### A table of volume per atom, minimum optical phonon frequency and formation energy for crystals of three elements

In this example we look at 17 crystals of three elements. For each of them the table gives the volume per atom, minimum optical phonon frequency and formation energy, all calculated with MACE-MPA-0 using MACE.

```
crystal	volume per atom (Å³)	min. optical phonon at Γ (cm⁻¹)	formation energy (eV/atom)
Ca3ZnO4 (Pm-3m)	13.2	-136.0	-2.6299
Ga2CS (R3m)	15.9	80.8	-0.0095
Hf3Nb3C5 (Cm)	12.9	124.4	-0.8083
Pt8Si7Ge (Pm)	15.4	19.2	-0.6643
V3Al3N8 (P-6)	12.8	89.7	-0.9138
Ga2BC2 (I4/mmm)	11.2	-173.8	0.5759
InAgPt2 (P4/mmm)	17.1	79.6	-0.3000
Zn3HgO4 (P3m1)	13.7	22.2	-1.2175
BaCu2O2 (I4/mmm)	14.4	-172.5	-1.0519
In2SbP (P-4m2)	31.2	53.7	-0.1390
GaBiO3 (I4/mcm)	12.0	-177.5	-1.5865
CoCu2Pt (P4mm)	12.8	100.1	-0.0128
HfSnS4 (I-4)	32.2	59.4	-0.7635
AgSbS2 (R-3m)	21.8	38.4	-0.1504
Ni6Si2Ge (P-62m)	11.3	127.6	-0.4564
Al2PN (P3m1)	15.2	161.8	-0.7997
Co2NiPd (R-3m)	12.3	46.2	0.0583
```

Sorting the table by minimum optical phonon frequency leaves the values of formation energy in no recognisable order, so the two appear unrelated in this set. Reading down the column, we find that the formation energy is highest for Ga2BC2, at 0.5759 eV/atom, and lowest for Ca3ZnO4, at −2.6299 eV/atom.

Before moving on, check the sign of every phonon frequency in the table. A negative entry is the usual way of writing an imaginary frequency, and such a frequency means the structure is not stable in this form.